Computed net spin moment per atom, density of states near the Fermi level and degree of spin polarisation near the Fermi level of crystals of space group R32

What follows is a table of 7 crystals of space group R32 with their net spin moment per atom, density of states near the Fermi level and degree of spin polarisation near the Fermi level. None of the values is measured. All were calculated at the PBE level using Quantum ESPRESSO.

```
crystal    net moment per atom (μB)  DOS within 0.2 eV of the Fermi level (states/eV per atom)  degree of spin polarisation (%)
Ti2NbPbO6                       0.1                                                       0.52                             28.4
SrHfTi2O6                       0.2                                                       0.39                             54.9
HfTi2PbO6                       0.2                                                       0.45                             52.9
BaHfTi2O6                       0.2                                                       0.36                             60.6
ZrTi2PbO6                       0.2                                                       0.46                             69.7
HfFe2PbO6                       0.7                                                       0.57                             43.7
BaHfFe2O6                       0.8                                                       0.51                             52.0
```

The degree of spin polarisation near the Fermi level spans from 28.4 % for Ti2NbPbO6 up to 69.7 % for ZrTi2PbO6. As a rule, though not a strict one, the crystals with a higher degree of spin polarisation near the Fermi level are those with a lower density of states near the Fermi level. The tendency does not always hold. For ZrTi2PbO6 the degree of spin polarisation near the Fermi level is 69.7 %, for SrHfTi2O6 it is 54.9 %. The density of states near the Fermi level of ZrTi2PbO6 is 0.46 states/eV per atom, which is higher than the 0.39 states/eV per atom of SrHfTi2O6.